The minimum direct gaps given below for 12 crystals of space group P4/mmm were obtained from SCAN calculations performed with VASP. Prior to these calculations, the geometries were optimised with r2SCAN. We note that the mean atomic mass follows from the composition and was not computed.

```
crystal    minimum direct gap (eV)  mean atomic mass (u)
LiLaTi2O6                    2.699                    34
BaSrTi2O6                    2.431                    42
WMoO6                        0.499                    47
SrTi2PbO6                    2.449                    49
LiHf2AlO6                    0.733                    49
BaSrZr2O6                    4.079                    50
W2MoO9                       0.904                    51
KHf2AlO6                     0.940                    52
LaYIn2O6                     2.497                    55
BaSrHf2O6                    4.441                    68
LuNbPb2O6                    0.925                    78
LaTaPb2O6                    0.175                    83
```

The values of minimum direct gap span the interval between 0.175 eV, for LaTaPb2O6, and 4.441 eV, for BaSrHf2O6. We find no consistent trend linking the minimum direct gap to the mean atomic mass among the entries listed. Taking the 3 entries that contain barium separately, we obtain a mean minimum direct gap of 3.650 eV, against 1.313 eV for the rest of the table.